The values of work function, mean nearest-neighbour distance and density of states near the Fermi level shown here for 11 films that contain ruthenium come from PBEsol calculations carried out in VASP 6.6.1.

| crystal | crystal structure | film | work function (eV) | mean nearest-neighbour distance (Å) | DOS within 0.2 eV of the Fermi level (states/eV per atom) |
|---|---|---|---|---|---|
| LaMnRuSi2(100) | I-4m2 | 6.1 Å | 3.88 | 2.5090 | 0.62 |
| RuW2(110) | – | 13 Å, Ru at the surface | 4.70 | 2.6115 | 1.12 |
| Ta3Ru2N5(10-10) | – | 8 Å, Ru at the surface | 4.71 | 2.0342 | 0.43 |
| NiRuSi2(110) | P4/mmm | 6.2 Å | 4.80 | 2.4212 | 0.52 |
| Fe2Ni3Ru(110) | – | 10 Å, Ru at the surface | 4.95 | 2.4433 | 1.19 |
| Ru2SeO3(100) | – | 9 Å, Se at the surface | 5.05 | 1.9982 | 0.61 |
| Ni2CuRu2(001) | C2/m | 16.1 Å | 5.06 | 2.4748 | 1.39 |
| PtRuRe2Si2(100) | Pmn2_1 | 5.9 Å | 5.09 | 2.4065 | 0.65 |
| Ir6Ru(100) | C2/m | 4.2 Å | 5.15 | 2.5610 | 1.68 |
| PdRu(10-10) | – | 9 Å, Ru at the surface | 5.39 | 2.6235 | 1.85 |
| VRuO4(010) | P2_1/c | 4.8 Å | 5.56 | 1.8006 | 0.71 |

Broadly speaking, crystals whose density of states near the Fermi level is higher mostly have a larger mean nearest-neighbour distance too. One exception is VRuO4(010) against NiRuSi2(110): VRuO4(010) has the higher density of states near the Fermi level (0.71 states/eV per atom against 0.52 states/eV per atom), yet its mean nearest-neighbour distance is smaller, at 1.8006 Å compared with 2.4212 Å. The density of states near the Fermi level of LaMnRuSi2(100) and of Ru2SeO3(100) is nearly identical, at 0.62 states/eV per atom and 0.61 states/eV per atom, yet the mean nearest-neighbour distance is 2.5090 Å for LaMnRuSi2(100) and 1.9982 Å for Ru2SeO3(100).